## Density of states near the Fermi level, energy above the bulk and work function across sheets that contain selenium

The table lists density of states near the Fermi level, energy above the bulk and work function for 19 sheets that contain selenium, calculated with PBE+D3(BJ) in GPAW 26.7.0.

```
crystal             form  DOS within 0.2 eV of the Fermi level (states/eV per atom)  energy above the bulk (J/m²)  work function (eV)
HgSiSeC         4 layers                                                      0.347                         0.441                3.99
ZrSnTe2Se2  single layer                                                      0.257                         0.369                5.38
MgSe3N          2 layers                                                      0.193                         0.457                5.31
AuSe            2 layers                                                      0.161                         0.529                4.92
TiWSe2S2        2 layers                                                      0.438                         0.590                5.77
Ta2SnSe6        2 layers                                                      0.318                         0.534                5.17
YNbSe4      single layer                                                      0.159                         0.493                5.69
NbSnTe2Se2  single layer                                                      0.364                         0.485                5.12
TaSnSeS3        2 layers                                                      0.390                         0.418                5.42
TiSe2           5 layers                                                      0.307                         0.625                5.33
TaWSeS3         2 layers                                                      0.487                         0.589                5.81
HfTiTe2Se2  single layer                                                      0.287                         0.525                4.95
LuTaSe2S2       2 layers                                                      0.121                         0.468                5.69
NbSn2Se6    single layer                                                      0.230                         0.417                5.40
GeSe2           4 layers                                                      0.268                         0.396                5.53
ZrSnSe4         4 layers                                                      0.256                         0.424                5.83
Hf2TaSe4S2      2 layers                                                      0.309                         0.489                5.04
Ta2PdSe5    single layer                                                      0.212                         0.505                5.02
PtSe2           5 layers                                                      0.209                         0.739                4.79
```

The work function varies without clear regard to the energy above the bulk. Of the crystals listed, ZrSnSe4 has the largest work function (5.83 eV) and HgSiSeC the smallest work function (3.99 eV).